For 8 films that contain boron, the density of states near the Fermi level, work function and surface energy were calculated with r2SCAN using VASP and are given below.

```json
[
  {"crystal": "ThReB4(010)", "crystal structure": "Cmmm", "film": "14.3 Å", "DOS within 0.2 eV of the Fermi level (states/eV per atom)": 0.270, "work function (eV)": 3.1, "surface energy (J/m²)": 2.360},
  {"crystal": "ThWB4(010)", "crystal structure": "Cmmm", "film": "9.6 Å", "DOS within 0.2 eV of the Fermi level (states/eV per atom)": 0.366, "work function (eV)": 3.1, "surface energy (J/m²)": 2.317},
  {"crystal": "ScBC(11-20)", "crystal structure": "P6_3/mmc", "film": "5.8 Å", "DOS within 0.2 eV of the Fermi level (states/eV per atom)": 0.376, "work function (eV)": 3.4, "surface energy (J/m²)": 2.208},
  {"crystal": "BaIr2B2(101)", "crystal structure": "I4/mmm", "film": "3.7 Å", "DOS within 0.2 eV of the Fermi level (states/eV per atom)": 0.474, "work function (eV)": 4.3, "surface energy (J/m²)": 1.484},
  {"crystal": "TiB2(10-11)", "crystal structure": "P6/mmm", "film": "6.1 Å", "DOS within 0.2 eV of the Fermi level (states/eV per atom)": 0.332, "work function (eV)": 4.5, "surface energy (J/m²)": 3.208},
  {"crystal": "AlB2(11-20)", "crystal structure": "P6/mmm", "film": "7.5 Å", "DOS within 0.2 eV of the Fermi level (states/eV per atom)": 0.177, "work function (eV)": 5.0, "surface energy (J/m²)": 2.158},
  {"crystal": "Pt4B(0001)", "crystal structure": "R-3m", "film": "10.5 Å", "DOS within 0.2 eV of the Fermi level (states/eV per atom)": 0.675, "work function (eV)": 5.5, "surface energy (J/m²)": 1.322},
  {"crystal": "CrB4(010)", "crystal structure": "Pnnm", "film": "5.4 Å", "DOS within 0.2 eV of the Fermi level (states/eV per atom)": 0.314, "work function (eV)": 5.9, "surface energy (J/m²)": 4.232}
]
```

The work function and the surface energy show no clear relation in this table.